# Films with (100) faces: computed ionisation energy and band gap

This table holds 8 films with (100) faces. Its columns give the ionisation energy and band gap. All values came from AM05 calculations in SIESTA 5.4.2. The crystal structures had been relaxed with r2SCAN before these calculations.

```
crystal,crystal structure,film,ionisation energy (eV),band gap (eV)
GeSnO4(100),I-4m2,7.8 Å,6.466,1.459
In2CuAsSe2(100),I-4m2,4.2 Å,4.711,0.626
GaIn2Sb3(100),Imm2,4.5 Å,4.676,1.156
Al4GaSb5(100),Imm2,8.7 Å,4.636,0.800
Si3Sn(100),C2/m,"6.6 Å, H-capped",4.626,1.172
Sc3InN4(100),I4/mmm,6.8 Å,3.688,1.238
BaZn2P2(100),I4/mmm,4.0 Å,3.309,1.227
YAl2N3(100),P2_1/m,11.1 Å,2.358,0.145
```

Knowing the band gap did not help to predict the ionisation energy here. The two were not clearly related. The ionisation energy was highest for GeSnO4(100) (6.466 eV) and lowest for YAl2N3(100) (2.358 eV).